The table lists the Debye temperature, volume per atom, elastic constant C44 and bulk modulus of 9 crystals of the Cu3Au type, calculated with PBEsol in VASP 6.6.1.

```json
[
  {"crystal": "PtIr3", "elastic Debye temperature (K)": 398.39, "volume per atom (Å³)": 14.306, "C44 (GPa)": 223, "bulk modulus (GPa)": 363.67},
  {"crystal": "Co3Mo", "elastic Debye temperature (K)": 582.83, "volume per atom (Å³)": 11.089, "C44 (GPa)": 191, "bulk modulus (GPa)": 287.89},
  {"crystal": "VPd3", "elastic Debye temperature (K)": 412.23, "volume per atom (Å³)": 14.121, "C44 (GPa)": 127, "bulk modulus (GPa)": 212.18},
  {"crystal": "NiPt3", "elastic Debye temperature (K)": 316.75, "volume per atom (Å³)": 13.969, "C44 (GPa)": 122, "bulk modulus (GPa)": 271.97},
  {"crystal": "Zn3W", "elastic Debye temperature (K)": 382.63, "volume per atom (Å³)": 13.813, "C44 (GPa)": 111, "bulk modulus (GPa)": 169.06},
  {"crystal": "LuGa3", "elastic Debye temperature (K)": 283.48, "volume per atom (Å³)": 17.793, "C44 (GPa)": 45, "bulk modulus (GPa)": 78.49},
  {"crystal": "LuTl3", "elastic Debye temperature (K)": 129.92, "volume per atom (Å³)": 25.033, "C44 (GPa)": 22, "bulk modulus (GPa)": 56.43},
  {"crystal": "GaAu3", "elastic Debye temperature (K)": 113.09, "volume per atom (Å³)": 16.728, "C44 (GPa)": 14, "bulk modulus (GPa)": 147.57},
  {"crystal": "MgIn3", "elastic Debye temperature (K)": 142.91, "volume per atom (Å³)": 23.836, "C44 (GPa)": 11, "bulk modulus (GPa)": 45.91}
]
```

Crystals with a higher bulk modulus tend to have a higher elastic constant C44 as well, though not without exception. NiPt3 is an exception to this: its bulk modulus is higher than that of VPd3 (271.97 GPa against 212.18 GPa), yet its elastic constant C44 is lower (122 GPa against 127 GPa). Across the table, PtIr3 is at the top end of the bulk modulus range with 363.67 GPa, and MgIn3 is at the bottom end with 45.91 GPa.